## Computed formation energy and minimum direct gap of crystals of space group P3m1 that contain oxygen

We calculate the formation energy and minimum direct gap of 6 crystals of space group P3m1 that contain oxygen with r2SCAN in the unnamed code and collect the values in the table below.

```
crystal     formation energy (eV/atom)  minimum direct gap (eV)
LaY3O6                         -3.7681                    4.789
La2Y2Sc2O9                     -3.6554                    3.434
MgZn7O8                        -1.7868                    1.411
Zn5CdO6                        -1.5307                    0.605
ZnGeO2                         -1.0937                    0.454
Zn2GeO3                        -1.2431                    0.388
```

LaY3O6 shows the lowest formation energy, -3.7681 eV/atom, and ZnGeO2 the highest, -1.0937 eV/atom. The minimum direct gap and the formation energy largely move in opposite directions. ZnGeO2 and Zn2GeO3 go against this tendency: ZnGeO2 has the larger minimum direct gap (0.454 eV against 0.388 eV), yet its formation energy is higher (-1.0937 eV/atom against -1.2431 eV/atom).